## Table of crystals of space group R3m with band gaps

The following table holds band gaps of 14 crystals of space group R3m, as computed with r2SCAN in VASP 6.6.1. We take structures that were relaxed beforehand with PBE, not with the method of these calculations. The column of mean atomic mass comes from the chemical formula alone.

```
crystal     band gap (eV)  mean atomic mass (u)
Si6C                0.000                  25.8
Si9Ge2Sn3           0.000                  53.9
WMoN                0.000                  97.9
Ga4InSb4As          0.000                  95.6
Ge3C                0.000                  57.5
TiSn3TeS7           0.225                  63.0
Ge4SeS7             0.345                  49.5
Nb2MnCoSb2          0.439                  90.5
AlGa3SbAs3          0.502                  72.8
Ga4As3P             0.870                  66.8
CdPbTe2             1.076                 143.7
Sc4In3N7            1.214                  44.5
MgPbS2              1.280                  73.9
Si4SnC5             1.342                  29.1
```

The mean atomic mass does not follow the band gap in any clear way here. Mean band gap: 0.115 eV for the 3 crystals that contain germanium, 0.632 eV for all others.